### Crystals that contain oxygen, mean nearest-neighbour distance, minimum optical phonon frequency, maximum zone-centre phonon frequency without LO shift and formation energy

Computed with MACE-MPA-0 (MACE): mean nearest-neighbour distance, minimum optical phonon frequency, maximum zone-centre phonon frequency without LO shift and formation energy for 17 crystals that contain oxygen.

| crystal | structure | mean nearest-neighbour distance (Å) | min. optical phonon at Γ (cm⁻¹) | max. phonon at Γ, no LO shift (cm⁻¹) | formation energy (eV/atom) |
|---|---|---|---|---|---|
| HfSiSn2O8 | Pm | 1.95 | −147 | 802.64 | −2.4333 |
| Ca2LiOsO6 | Fm-3m | 2.07 | −200 | 807.19 | −2.1010 |
| MgZrB2O6 | R-3 | 1.54 | 151 | 1179.38 | −2.9465 |
| LaAlO3 | R-3c | 2.04 | 43 | 715.74 | −3.4660 |
| SrNbAsO6 | P312 | 1.96 | 70 | 702.57 | −2.3877 |
| Ba2TiTaO6 | Fm-3m | 2.21 | 117 | 625.19 | −3.1652 |
| InAuO | P4/mmm | 2.38 | −150 | 277.43 | −0.0301 |
| BaAl2SnO6 | R3 | 2.00 | 137 | 677.51 | −2.5355 |
| In3Cu5O4 | Cm | 1.95 | −82 | 626.48 | −0.5465 |
| MgCO3 | R-3c | 1.46 | 190 | 1400.04 | −2.2191 |
| ZrSi2GeO8 | Imm2 | 1.82 | −206 | 887.12 | −2.5697 |
| ZnGaIn3CdO8 | R3m | 2.09 | 79 | 613.92 | −1.6693 |
| BaIn2SnO6 | P4/mmm | 2.26 | −196 | 642.01 | −1.4633 |
| Ba2CaSn3O9 | Amm2 | 2.21 | −124 | 713.56 | −2.2952 |
| KScNb2O6 | P4/mmm | 2.16 | −273 | 706.72 | −2.5362 |
| In8Te3SO8 | P4/mmm | 2.41 | −135 | 543.37 | −1.0277 |
| MgZr2ZnO6 | Cm | 2.07 | 57 | 633.93 | −2.8566 |

A larger mean nearest-neighbour distance usually goes with a lower maximum zone-centre phonon frequency without LO shift. Compare Ba2CaSn3O9 and In3Cu5O4: the mean nearest-neighbour distance of Ba2CaSn3O9 is larger (2.21 Å against 1.95 Å), while its maximum zone-centre phonon frequency without LO shift is higher (713.56 cm⁻¹ against 626.48 cm⁻¹). Any negative phonon frequency in the table is really an imaginary frequency, so this form of the structure is not stable.